## Calculated maximum atomic spin moment, distance to the site's neighbours, change in volume per atom and density of states near the Fermi level for point defects in crystals that contain aluminium

For each of 7 point defects in crystals that contain aluminium, the maximum atomic spin moment, distance to the site's neighbours, change in volume per atom and density of states near the Fermi level were calculated with PBEsol, using VASP, and are entered in the table.

```
crystal   crystal structure                      defect  max. spin moment of an atom (μB)  mean distance to neighbours (Å)  change in volume (%)  DOS within 0.4 eV of the Fermi level (states/eV per atom)
CeAl2           cubic Laves                      25% Zr                              0.70                            3.240                  -3.7                                                        1.5
ZnAl4Ni                I422  Mn-doped, cell of 24 atoms                              0.74                            2.534                   0.3                                                        0.4
Al2CoCu3               R-3m                    8.33% Pt                              0.67                            2.524                   1.2                                                        0.8
CrAlCo2             Heusler  Mo-doped, cell of 32 atoms                              1.74                            2.456                   1.4                                                        0.8
Mn3AlN                Pm-3m                     12.5% C                              1.02                            1.879                   0.3                                                        0.8
TiAlCoPt               Pmmm                      25% Ni                              0.65                            2.641                  -1.6                                                        0.9
AlFe2O4              spinel  Pb-doped, cell of 28 atoms                              3.78                            2.140                   5.4                                                        0.6
```

On the whole, crystals with a larger change in volume per atom have a smaller distance to the site's neighbours, though not without exception. The trend fails for Mo-doped CrAlCo2 and Mn3AlN with 12.5% C. Although the change in volume per atom of Mo-doped CrAlCo2 is larger (1.4 %, against 0.3 %), its distance to the site's neighbours is larger, at 2.456 Å against 1.879 Å.